This page collects the calculated volume per atom and maximum zone-centre phonon frequency without LO shift of 14 crystals of space group P31m, obtained with PET-OMat-S in UPET. Whether every one of these crystals can actually be made is not settled by such calculations. Some exist only on paper.

```
crystal,volume per atom (Å³),"max. phonon at Γ, no LO shift (cm⁻¹)"
Si5GeC6,10.77,825.37
GaIn5P6,25.42,333.48
Si5C,16.48,692.48
AlIn3B2N6,11.46,1021.61
In6AsN5,17.84,533.15
AlIn2B3N6,9.90,1087.14
Al3GaB2P6,17.52,658.47
Zn3Cd3TeSe3S2,26.38,278.89
Si5Ge,20.89,491.55
Al6AsP2N3,15.56,638.75
Al3GaB2Sb6,25.97,499.15
Ga6AsN5,13.33,613.62
ScAl2Ga3N6,11.78,710.91
Sc5AlN6,13.06,650.59
```

The volume per atom ranges from 9.90 Å³ for AlIn2B3N6 to 26.38 Å³ for Zn3Cd3TeSe3S2. In most cases, a crystal with a higher maximum zone-centre phonon frequency without LO shift has a smaller volume per atom. Not all crystals follow this. Al3GaB2P6 has a higher maximum zone-centre phonon frequency without LO shift than Ga6AsN5 (658.47 cm⁻¹ against 613.62 cm⁻¹) but a larger volume per atom (17.52 Å³ against 13.33 Å³). Mean volume per atom: 13.28 Å³ for the 7 crystals that contain nitrogen, 20.49 Å³ for the others.